**Tabulated mean nearest-neighbour distance and formation energy for crystals that contain silver**

Each of the 15 crystals that contain silver in the table has been treated with PBE in VASP 6.6.1, and the mean nearest-neighbour distance and formation energy given there are the results of these calculations.

| crystal | mean nearest-neighbour distance (Å) | formation energy (eV/atom) |
|---|---|---|
| Ag6AsNO8 (P23) | 1.87 | -0.289 |
| Ag2B3 (P6_3/mmc) | 2.08 | 0.803 |
| AlAg2Ir2As (P4mm) | 2.52 | -0.188 |
| Al4NiCu2Ag (Pmmm) | 2.58 | -0.234 |
| In3Ni4Ag3 (P2/m) | 2.61 | 0.052 |
| Cu3Ag3Sn2 (R-3m) | 2.71 | 0.074 |
| Cs2InAgCl6 (Fm-3m) | 2.83 | -1.414 |
| LaNiAg (P-62m) | 2.84 | -0.294 |
| AgW3 (Cu3Au type) | 2.84 | 0.533 |
| RbYAg8 (C2/m) | 2.89 | 0.018 |
| CuAg5Sb2 (Pmm2) | 2.92 | 0.063 |
| AgBiAsI (P3m1) | 2.93 | -0.139 |
| In2Ag (R3m) | 2.96 | 0.035 |
| Mg3Ag (P6_3/mmc) | 3.01 | -0.129 |
| In3Ag (I4/mmm) | 3.25 | 0.043 |

The formation energy gives little indication of the mean nearest-neighbour distance here.